## Table: density, volume per atom and formation energy of crystals of space group Amm2 that contain molybdenum

Calculations with PBE in VASP 6.6.1 gave the density, volume per atom and formation energy listed here. The table holds 10 crystals of space group Amm2 that contain molybdenum. Keep in mind that some of these crystals exist only on paper. The calculations do not show which ones can be made.

| crystal | density (g/cm³) | volume per atom (Å³) | formation energy (eV/atom) |
|---|---|---|---|
| Li4Co3MoP4 | 4.2 | 14.0 | -0.653 |
| TiMoSi4 | 5.0 | 14.3 | -0.329 |
| TiCo4Mo5Si6 | 7.3 | 13.2 | -0.479 |
| WMoSi3Ge | 8.6 | 14.1 | -0.300 |
| W3MoSi7Ge | 9.1 | 13.9 | -0.316 |
| TaNb4W2Mo3 | 11.9 | 16.9 | -0.065 |
| Ta2MoCN2 | 12.0 | 11.5 | -0.761 |
| Hf3MoN2 | 12.5 | 14.6 | -1.021 |
| Ta3Nb4W2Mo | 13.1 | 17.4 | -0.046 |
| TaNb4W8Mo | 15.0 | 16.7 | -0.068 |

Ta3Nb4W2Mo has the highest formation energy, at -0.046 eV/atom. Hf3MoN2 has the lowest, at -1.021 eV/atom. Formation energy and volume per atom tend to go together. Where the formation energy is higher, the volume per atom is usually larger too. Compare W3MoSi7Ge with Hf3MoN2. W3MoSi7Ge has the higher formation energy: -0.316 eV/atom against -1.021 eV/atom. Its volume per atom is smaller, though: 13.9 Å³ against 14.6 Å³. Consider the 3 crystals that contain niobium. On average their formation energy is -0.060 eV/atom. The remaining crystals average -0.551 eV/atom.